## Mean nearest-neighbour distance, degree of spin polarisation near the Fermi level and net spin moment per atom of crystals that contain rhenium from calculation

The following table gives mean nearest-neighbour distance, degree of spin polarisation near the Fermi level and net spin moment per atom for 13 crystals that contain rhenium. The values were obtained with PBE+D3(BJ), as implemented in VASP.

| crystal | structure | mean nearest-neighbour distance (Å) | degree of spin polarisation (%) | net moment per atom (μB) |
|---|---|---|---|---|
| Re2Te3Se | P3m1 | 2.635 | 21.9 | 0.182 |
| VReSe2S2 | P-6m2 | 2.430 | 11.2 | 0.181 |
| VReTe2S2 | P-6m2 | 2.536 | 22.6 | 0.144 |
| TiReSe2S2 | P-6m2 | 2.467 | 51.0 | 0.127 |
| VReTeS3 | P3m1 | 2.419 | 28.2 | 0.113 |
| TiReTe2S2 | P-6m2 | 2.575 | 25.7 | 0.096 |
| ReWTeSe3 | P3m1 | 2.560 | 18.9 | 0.079 |
| ReMo2S6 | P3m1 | 2.398 | 19.4 | 0.056 |
| TaReSe2S2 | P-6m2 | 2.491 | 20.9 | 0.055 |
| TiReSe3S | P3m1 | 2.488 | 10.1 | 0.047 |
| ReMoTeS3 | P3m1 | 2.451 | 5.8 | 0.044 |
| NbReS4 | P-6m2 | 2.424 | 9.7 | 0.036 |
| NbReSe3S | P3m1 | 2.510 | 6.8 | 0.030 |

The degree of spin polarisation near the Fermi level and the net spin moment per atom tend to rise together: a higher degree of spin polarisation near the Fermi level usually comes with a larger net spin moment per atom. TiReTe2S2 does not follow this tendency: its degree of spin polarisation near the Fermi level is higher than that of VReSe2S2 (25.7 % compared with 11.2 %), yet its net spin moment per atom is smaller (0.096 μB compared with 0.181 μB). The comparison of TiReSe2S2 with Re2Te3Se likewise departs from the trend: with a higher degree of spin polarisation near the Fermi level of 51.0 % against 21.9 %, TiReSe2S2 still has a smaller net spin moment per atom, 0.127 μB compared with 0.182 μB.

These calculations do not show whether all of these crystals can be made, and some exist only on paper.